This table holds calculated effective electron mass and band gap for 6 crystals that contain sulfur. The method was LAK, run in VASP. Relaxation of the structures was done first, with PBEsol. The column of mean atomic mass is not output of the calculations. It is taken from the formula.

```
crystal           electron mass (mₑ)  mean atomic mass (u)  band gap (eV)
LiAg2PS4 (I-42m)                1.18                 47.74           2.26
Li6HS2Br (C2)                   0.53                 18.67           3.90
MgHg2S3 (Pmn2_1)                0.15                 86.94           0.89
Rb2Ni3S4 (Fmmm)                 1.08                 52.81           1.24
Ta3VS10 (Pm)                    1.96                 65.31           0.92
Au3PS4 (Pmn2_1)                 0.51                 93.77           1.45
```

In most pairs of crystals, the one with the larger band gap has the lower mean atomic mass. Au3PS4 and Ta3VS10 break the tendency. With 1.45 eV, the band gap of Au3PS4 is larger than the 0.92 eV of Ta3VS10. Its mean atomic mass, 93.77 u, is higher than the 65.31 u of Ta3VS10. In band gap, Li6HS2Br leads the table with 3.90 eV. MgHg2S3 comes last with 0.89 eV.